**Crystals that contain tantalum: band gaps**

This table contains 9 crystals that contain tantalum. Their band gaps were computed with G0W0@LDA in ABINIT. The geometries were taken from an earlier relaxation with PBE. The mean atomic mass listed in the table is obtained from the formula alone.

| crystal | structure | mean atomic mass (u) | band gap (eV) |
|---|---|---|---|
| TaAgO3 | cubic perovskite | 67 | 2.84 |
| KTaO3 | Amm2 | 54 | 3.61 |
| TaFeSb | half-Heusler | 120 | 0.78 |
| NaTaO3 | cubic perovskite | 50 | 3.83 |
| TaMnAlRh | F-43m | 91 | 0.23 |
| LiTaO3 | cubic perovskite | 47 | 3.85 |
| ScTaO4 | P-4m2 | 48 | 4.10 |
| TaAlO4 | Cmmm | 45 | 3.68 |
| RbTaO3 | Amm2 | 63 | 4.00 |

- In most cases, the mean atomic mass is lower where the band gap is larger.
- One departure is seen for RbTaO3, whose band gap of 4.00 eV is larger than the 3.68 eV of TaAlO4, while its mean atomic mass of 63 u is higher than the 45 u of TaAlO4.
- With 4.10 eV, the band gap of ScTaO4 is the largest in the table. That of TaMnAlRh, 0.23 eV, is the smallest.